# Computed volume per atom, formation energy and density for crystals of space group I-42d

The table lists volume per atom, formation energy and density for 10 crystals of space group I-42d, calculated with MACE-MPA-0 in MACE.

| crystal | volume per atom (Å³) | formation energy (eV/atom) | density (g/cm³) |
|---|---|---|---|
| Sn3Pb | 29.8 | 0.05 | 7.85 |
| BeSiAs2 | 19.4 | -0.22 | 4.00 |
| InCuTe2 | 31.3 | -0.30 | 5.75 |
| GaAgTe2 | 31.8 | -0.32 | 5.65 |
| MnCdTe2 | 34.9 | -0.32 | 5.03 |
| CuBS2 | 14.3 | -0.35 | 4.02 |
| Ge2SiN4 | 11.1 | -0.37 | 4.91 |
| BeCN2 | 6.1 | -0.49 | 3.31 |
| HfSi2N4 | 10.5 | -1.16 | 6.58 |
| CaGeH2O4 | 10.7 | -1.99 | 3.48 |

Sn3Pb has the highest formation energy, 0.05 eV/atom. CaGeH2O4 has the lowest, -1.99 eV/atom. The table shows a tendency for volume per atom to follow formation energy. Crystals with a higher formation energy mostly have a larger volume per atom. Sn3Pb and MnCdTe2 go against this tendency. Sn3Pb has the higher formation energy (0.05 eV/atom against -0.32 eV/atom), yet its volume per atom is smaller: 29.8 Å³ against 34.9 Å³.